### Density of states near the Fermi level, Poisson's ratio, density and band gap of crystals that contain lead

The following 16 crystals that contain lead are listed with their density of states near the Fermi level, Poisson's ratio, density and band gap, as calculated with PBE in the program VASP.

| crystal | DOS within 0.2 eV of the Fermi level (states/eV per atom) | Poisson's ratio | density (g/cm³) | band gap (eV) |
|---|---|---|---|---|
| Si5Pb (P3m1) | 0.150 | 0.2604 | 4.1 | 0.000 |
| Li3Pb (Fm-3m) | 0.327 | 0.2330 | 5.0 | 0.000 |
| BaPbSO6 (F-43m) | 1.321 | 0.3595 | 5.5 | 0.000 |
| Li2LaPb (Heusler) | 0.411 | 0.2421 | 6.6 | 0.000 |
| Y3PbC (Pm-3m) | 0.468 | 0.1964 | 6.8 | 0.000 |
| Li2CdPb (Heusler) | 0.340 | 0.2823 | 6.8 | 0.000 |
| Cd3PbSe4 (Pm-3m) | 0.155 | 0.2963 | 7.1 | 0.000 |
| CdPbSe2 (P4/mmm) | 0.166 | 0.2913 | 7.3 | 0.000 |
| LiPb (CsCl type) | 0.358 | 0.3401 | 7.9 | 0.000 |
| CrPbO3 (cubic perovskite) | 0.594 | 0.3730 | 8.7 | 0.000 |
| MoPbO3 (cubic perovskite) | 0.425 | 0.3811 | 9.0 | 0.000 |
| RuPbO3 (cubic perovskite) | 0.539 | 0.3335 | 9.3 | 0.000 |
| CdAg2Pb (Pmm2) | 0.312 | 0.4312 | 10.0 | 0.000 |
| YPb3 (Cu3Au type) | 0.621 | 0.4067 | 10.0 | 0.000 |
| Ni3PbC (Pm-3m) | 0.769 | 0.3873 | 10.6 | 0.000 |
| AgAuPb2 (Heusler) | 0.410 | 0.4471 | 12.2 | 0.000 |

Crystals with a higher density tend to have a higher Poisson's ratio as well. One counterexample is CdPbSe2, whose density of 7.3 g/cm³ is higher than that of BaPbSO6 (5.5 g/cm³), although its Poisson's ratio, 0.2913, is lower than the 0.3595 of BaPbSO6. Among these crystals, the Poisson's ratio is highest for AgAuPb2 and lowest for Y3PbC, at 0.4471 and 0.1964 respectively.